## Table of formation energy, volume per atom and band gap for crystals that contain potassium

Each row gives one of 14 crystals that contain potassium, with the formation energy, volume per atom and band gap calculated with PBEsol in VASP.

```
crystal,structure,formation energy (eV/atom),volume per atom (Å³),band gap (eV)
KLaZrHfO6,F-43m,-3.249,13.820,2.7
KScZr2O6,Pmm2,-3.119,14.155,3.6
KNaTa2O6,Amm2,-2.736,12.509,2.2
K2TaNbO6,I4mm,-2.702,12.728,1.8
KNb2AlO6,I-42m,-2.342,11.601,0.0
KAlGeO4,P31c,-2.336,15.382,3.8
K2TiBr2Cl4,Imm2,-1.761,27.212,1.5
Rb2K2Br2O,I4/mmm,-1.540,32.547,0.9
KAg3Cl4,Pm-3m,-0.740,22.118,0.9
K5Sr2Sb3,I4/mmm,-0.604,40.721,0.5
KNa2BN2,I4/mmm,-0.549,15.141,1.9
KGa2AuTe4,I-4,-0.293,31.732,0.0
KS,rock salt,-0.264,31.515,0.0
RbKHg7,P3m1,-0.226,28.631,0.0
```

Of the crystals listed, K5Sr2Sb3 has the largest volume per atom, at 40.721 Å³, and KNb2AlO6 the smallest, at 11.601 Å³. A larger volume per atom mostly goes with a higher formation energy. K5Sr2Sb3 has a larger volume per atom than RbKHg7 (40.721 Å³ against 28.631 Å³). Its formation energy, at -0.604 eV/atom, is nevertheless lower than the -0.226 eV/atom of RbKHg7. Averaged over the 7 crystals that contain oxygen, the volume per atom is 16.106 Å³, against 28.153 Å³ for the rest.